**Crystals that contain copper and their heat capacity at 300 K and Poisson's ratio**

The table lists the heat capacity at 300 K and Poisson's ratio of 13 crystals that contain copper. All values were calculated with PBEsol in VASP 6.6.1.

```
crystal,isobaric heat capacity at 300 K (J/(K·mol of atoms)),Poisson's ratio
CuGeP2 (I-42d),22.5,0.405
CaCu2Si2 (I4/mmm),23.2,0.257
Al2CuIr (P-6m2),23.6,0.301
Al2NiCu (R3m),23.7,0.310
CuMo3 (Cu3Au type),24.0,0.350
NbCu3Te4 (P-43m),24.1,0.229
NiCu2 (Immm),24.1,0.331
Mg4Cu4Sn3Sb (P-43m),24.4,0.273
CuBr (zinc blende),24.4,0.393
YCuAs2 (P4/nmm),24.5,0.257
NiCu2Hg (P4/mmm),24.9,0.335
Cu2Sb (P4/nmm),25.1,0.327
TlCu2Se2 (I4/mmm),25.6,0.313
```

Sorting by Poisson's ratio gives no clear order in the heat capacity at 300 K. CuGeP2 has the highest Poisson's ratio in the table, 0.405. NbCu3Te4 has the lowest Poisson's ratio, 0.229.